### Data for crystals that contain cadmium: elastic constant C13, formation energy, shear modulus and elastic constant C11

Listed below are 7 crystals that contain cadmium with their elastic constant C13, formation energy, shear modulus and elastic constant C11. All values were computed with MACE-MPA-0 using MACE.

| crystal | C13 (GPa) | formation energy (eV/atom) | shear modulus (GPa) | C11 (GPa) |
|---|---|---|---|---|
| CaCdO2 (P4/mmm) | 66.0 | -2.1439 | 56.1 | 185 |
| CdCu2SiO4 (P-3m1) | 108.9 | -1.0351 | 30.5 | 122 |
| Cd4SnS5 (R-3m) | 51.9 | -0.4861 | 26.8 | 100 |
| In2CdGeP4 (I-42m) | 54.8 | -0.1616 | 25.6 | 89 |
| Be2CdHgS4 (P3m1) | 43.6 | -0.5711 | 23.9 | 81 |
| Cd4SnTeS4 (R3m) | 44.5 | -0.4326 | 20.5 | 81 |
| CdPb3Te4 (R-3m) | 30.2 | -0.3997 | 15.0 | 57 |

A higher shear modulus mostly goes with a higher elastic constant C11 in these crystals. CaCdO2 has the highest elastic constant C11 in the table, 185 GPa. The lowest is that of CdPb3Te4, 57 GPa.